**A look at density, lattice parameter a and Fermi velocity in crystals of space group Fd-3m**

For 9 crystals of space group Fd-3m, we calculated the density, lattice parameter a and Fermi velocity. The calculations used r2SCAN and were carried out in VASP.

| crystal | density (g/cm³) | a (Å) | mean Fermi velocity (×10⁵ m/s) |
|---|---|---|---|
| MgCd | 5.4 | 6.9665 | 12.22 |
| LiIn | 5.1 | 6.8082 | 5.46 |
| ScAl | 3.1 | 6.7573 | 3.34 |
| CdAg | 9.7 | 6.7095 | 15.26 |
| MgAl | 2.3 | 6.6938 | 10.49 |
| AlAg | 6.6 | 6.4689 | 8.97 |
| ZnAg | 9.1 | 6.3184 | 14.77 |
| LiZn | 4.2 | 6.1025 | 10.61 |
| ZnCu | 8.5 | 5.8523 | 13.54 |

At the top of the Fermi velocity scale sits CdAg, with 15.26 ×10⁵ m/s. At the bottom sits ScAl, with 3.34 ×10⁵ m/s. As a rule, the density is higher where the Fermi velocity is higher. MgAl and LiIn break the pattern. The Fermi velocity of MgAl, 10.49 ×10⁵ m/s, is higher than the 5.46 ×10⁵ m/s of LiIn. Even so, its density is lower: 2.3 g/cm³ against 5.1 g/cm³. LiZn and AlAg likewise do not fit. The Fermi velocity of LiZn (10.61 ×10⁵ m/s) is higher than that of AlAg (8.97 ×10⁵ m/s). The density of LiZn (4.2 g/cm³) is nevertheless lower than that of AlAg (6.6 g/cm³). Crystals that contain aluminium number 3 here. They have a mean Fermi velocity of 7.60 ×10⁵ m/s, while the others have one of 11.98 ×10⁵ m/s.